## Survey of outward shift of the neighbours and defect formation energy across point defects in crystals that contain nickel

Listed below are 9 point defects in crystals that contain nickel together with their outward shift of the neighbours and defect formation energy, each obtained from a PBEsol calculation in VASP 6.6.1.

```
crystal     crystal structure                                                               defect  mean outward shift of neighbours (Å)  defect formation energy (eV)
NiPdSi4                  R-3m                   Ni-on-Si antisite (10-fold site), cell of 24 atoms                                   0.0                          −0.6
Al4NiCuW2              P4/mmm                                  Ni-on-Cu antisite, cell of 32 atoms                                   0.0                          −0.4
LuScNi2Sb2                R3m                                  Sc-on-Lu antisite, cell of 24 atoms                                   0.0                          −0.1
CoNi                     R-3m                                  Ni-on-Co antisite, cell of 32 atoms                                   0.0                          −0.1
Al3Ni2Cu                 Cmmm                                  Cu-on-Ni antisite, cell of 24 atoms                                   0.0                           0.9
Ta2CoNiSi2                R3m                                         Co vacancy, cell of 23 atoms                                  −0.1                           1.0
Al2NiRu                P4/mmm  Ru vacancy, −3% biaxial strain in the (001) plane, cell of 31 atoms                                   0.0                           1.8
Co3NiSi8                 Cmmm                           Co vacancy (site 2 of 2), cell of 23 atoms                                   0.0                           2.8
CoNiSi4                  R-3m                                         Co vacancy, cell of 23 atoms                                   0.0                           3.1
```

- The highest defect formation energy in the table belongs to the Co vacancy in CoNiSi4 (3.1 eV). The lowest defect formation energy belongs to the Ni-on-Si antisite in NiPdSi4 (−0.6 eV).
- There is no evident trend linking the defect formation energy to the outward shift of the neighbours across these entries.
- Among the crystals that contain cobalt, 4 in all, the mean defect formation energy comes to 1.7 eV, whereas the other entries give a mean of 0.3 eV.

All defects are taken as neutral, with energies referred to exchange of atoms with the pure elements.